We calculated the ionisation energy, minimum direct gap and electron affinity of 15 sheets that contain selenium with HSE06@PBE, using GPAW 26.7.0. The table collects the results. Before these calculations, the structures had been relaxed with rev-vdW-DF2.

| crystal | form | ionisation energy (eV) | minimum direct gap (eV) | electron affinity (eV) |
|---|---|---|---|---|
| PbSeO3 | 2 layers | 6.75 | 4.4 | 2.3 |
| PdSeO3 | single layer | 6.33 | 2.8 | 3.8 |
| ZrSeS | 3 layers | 6.30 | 2.3 | 4.8 |
| WSe2 | 2 layers | 5.21 | 2.2 | 3.4 |
| ZrSe2 | single layer | 6.01 | 2.2 | 4.7 |
| MoSe2 | turned 180°, Se over a hollow | 5.33 | 2.1 | 3.6 |
| WMoTe2Se2 | single layer | 5.02 | 1.8 | 3.2 |
| PbSe | 3 layers | 4.77 | 1.4 | 3.3 |
| Sb4Te3Se3 | single layer | 5.35 | 1.3 | 4.3 |
| SnAsSe3 | single layer | 5.55 | 1.2 | 4.6 |
| Sn2TeSe | single layer | 4.30 | 1.0 | 3.3 |
| Ge4TeSe3 | 2 layers | 4.45 | 1.0 | 3.5 |
| Ge2TeSe | single layer | 4.36 | 1.0 | 3.5 |
| Sb4Te5Se | 2 layers | 4.81 | 0.6 | 4.3 |
| Ge2Sb2Se5 | 2 layers | 5.07 | 0.5 | 4.6 |

The minimum direct gap ranges from 0.5 eV for Ge2Sb2Se5 up to 4.4 eV for PbSeO3. Crystals with a larger minimum direct gap mostly have a higher ionisation energy too. WSe2 and SnAsSe3 go against this. WSe2 has the larger minimum direct gap, 2.2 eV to 1.2 eV, while its ionisation energy of 5.21 eV is lower than the 5.55 eV of SnAsSe3.